Films with (010) faces that contain oxygen: ionisation energy, band gap and surface energy

Below are ionisation energy, band gap and surface energy for 18 films with (010) faces that contain oxygen. These are calculated values, obtained with PBE in Quantum ESPRESSO 7.5.

<table>
<tr><th>crystal</th><th>crystal structure</th><th>film</th><th>ionisation energy (eV)</th><th>band gap (eV)</th><th>surface energy (J/m²)</th></tr>
<tr><td>SiO2(010)</td><td>Pna2_1</td><td>14.3 Å</td><td>8.06</td><td>3.78</td><td>1.9</td></tr>
<tr><td>MgHf2O5(010)</td><td>Cmcm</td><td>10.4 Å</td><td>7.10</td><td>3.60</td><td>1.6</td></tr>
<tr><td>HfGeN2O(010)</td><td>Cc</td><td>9.3 Å</td><td>4.45</td><td>1.55</td><td>1.3</td></tr>
<tr><td>Al2CO(010)</td><td>Ima2</td><td>7.8 Å</td><td>4.19</td><td>0.58</td><td>1.3</td></tr>
<tr><td>Y2ScNbO7(010)</td><td>Cm</td><td>4.8 Å</td><td>4.98</td><td>3.18</td><td>1.2</td></tr>
<tr><td>TaAlO4(010)</td><td>Pbcn</td><td>17.1 Å</td><td>6.97</td><td>3.29</td><td>1.2</td></tr>
<tr><td>Sr2HfO4(010)</td><td>Pbam</td><td>15.5 Å</td><td>4.33</td><td>2.82</td><td>1.1</td></tr>
<tr><td>LaYO3(010)</td><td>P2_1/m</td><td>7.6 Å</td><td>4.28</td><td>2.90</td><td>1.0</td></tr>
<tr><td>Li3Zn2SbO6(010)</td><td>C2/m</td><td>13.7 Å</td><td>5.63</td><td>2.33</td><td>0.9</td></tr>
<tr><td>MgBe3O4(010)</td><td>Cm</td><td>5.7 Å</td><td>6.03</td><td>4.08</td><td>0.8</td></tr>
<tr><td>ZrHfO4(010)</td><td>Pmmn</td><td>3.6 Å</td><td>6.21</td><td>3.72</td><td>0.8</td></tr>
<tr><td>LuTaO4(010)</td><td>Pc</td><td>5.1 Å</td><td>7.47</td><td>3.92</td><td>0.7</td></tr>
<tr><td>ZrTi3O8(010)</td><td>Cmmm</td><td>10.0 Å</td><td>7.08</td><td>1.54</td><td>0.7</td></tr>
<tr><td>Na2PtO2(010)</td><td>Immm</td><td>4.6 Å</td><td>2.56</td><td>0.16</td><td>0.6</td></tr>
<tr><td>TaNbO5(010)</td><td>Cm</td><td>7.7 Å</td><td>6.48</td><td>2.51</td><td>0.6</td></tr>
<tr><td>MgSn2O3(010)</td><td>P2_1/m</td><td>8.0 Å</td><td>4.34</td><td>1.37</td><td>0.6</td></tr>
<tr><td>CaV2O6(010)</td><td>C2/m</td><td>7.3 Å</td><td>7.22</td><td>2.92</td><td>0.4</td></tr>
<tr><td>TaGaO4(010)</td><td>Pmc2_1</td><td>10.0 Å</td><td>7.58</td><td>2.93</td><td>0.3</td></tr>
</table>

No clear link between the band gap and the surface energy is seen here. Of all crystals listed, SiO2(010) has the highest surface energy (1.9 J/m²) and TaGaO4(010) the lowest (0.3 J/m²).